# Densities of states near the Fermi level of crystals of space group P3m1: calculated values

The densities of states near the Fermi level of 7 crystals of space group P3m1 have been calculated with r2SCAN, using VASP. The results are collected in the following table. The structures used here had been relaxed beforehand with rev-vdW-DF2. It should be kept in mind that the mean atomic mass is given by the formula alone.

| crystal | mean atomic mass (u) | DOS within 0.2 eV of the Fermi level (states/eV per atom) |
|---|---|---|
| AuBIN | 87 | 0.197 |
| HfSnTe4 | 135 | 0.271 |
| ZrSnTe4 | 120 | 0.307 |
| PtW2Te4Se2 | 137 | 0.392 |
| TiSnTe4 | 113 | 0.478 |
| TiTaTe3Se | 115 | 0.621 |
| TaSnTe3Se | 127 | 0.771 |

The mean atomic mass does not follow the density of states near the Fermi level in any clear way here. For the 3 entries that contain selenium, the mean density of states near the Fermi level comes to 0.595 states/eV per atom. The other entries give a mean of 0.313 states/eV per atom.